The data set covers 11 crystals of the CsCl type. Their density and mean nearest-neighbour distance are computed values, from PBEsol calculations run in VASP 6.6.1. The mean atomic mass is not a calculated result. It follows directly from the chemical formula.

```json
[
  {"crystal": "AgAu", "mean atomic mass (u)": 152.42, "density (g/cm³)": 15.0, "mean nearest-neighbour distance (Å)": 2.80},
  {"crystal": "YHg", "mean atomic mass (u)": 144.75, "density (g/cm³)": 9.8, "mean nearest-neighbour distance (Å)": 3.18},
  {"crystal": "HfZn", "mean atomic mass (u)": 121.94, "density (g/cm³)": 11.7, "mean nearest-neighbour distance (Å)": 2.82},
  {"crystal": "CrW", "mean atomic mass (u)": 117.92, "density (g/cm³)": 14.6, "mean nearest-neighbour distance (Å)": 2.59},
  {"crystal": "DyAl", "mean atomic mass (u)": 94.74, "density (g/cm³)": 7.0, "mean nearest-neighbour distance (Å)": 3.08},
  {"crystal": "CuAg", "mean atomic mass (u)": 85.71, "density (g/cm³)": 10.1, "mean nearest-neighbour distance (Å)": 2.63},
  {"crystal": "NiMo", "mean atomic mass (u)": 77.32, "density (g/cm³)": 9.9, "mean nearest-neighbour distance (Å)": 2.56},
  {"crystal": "TiZn", "mean atomic mass (u)": 56.62, "density (g/cm³)": 6.3, "mean nearest-neighbour distance (Å)": 2.68},
  {"crystal": "SrMg", "mean atomic mass (u)": 55.96, "density (g/cm³)": 2.6, "mean nearest-neighbour distance (Å)": 3.58},
  {"crystal": "LiBr", "mean atomic mass (u)": 43.42, "density (g/cm³)": 3.5, "mean nearest-neighbour distance (Å)": 3.00},
  {"crystal": "CaLi", "mean atomic mass (u)": 23.51, "density (g/cm³)": 1.3, "mean nearest-neighbour distance (Å)": 3.41}
]
```

The values of mean nearest-neighbour distance span from 2.56 Å (NiMo) up to 3.58 Å (SrMg). In most cases, the entries with a higher density are those with a smaller mean nearest-neighbour distance. The trend does not hold for AgAu and NiMo. Although AgAu has the higher density of the two (15.0 g/cm³ versus 9.9 g/cm³), its mean nearest-neighbour distance of 2.80 Å is larger than that of NiMo (2.56 Å). A further case is YHg, whose density (9.8 g/cm³) is higher than that of TiZn (6.3 g/cm³) but whose mean nearest-neighbour distance (3.18 Å) is larger than that of TiZn (2.68 Å).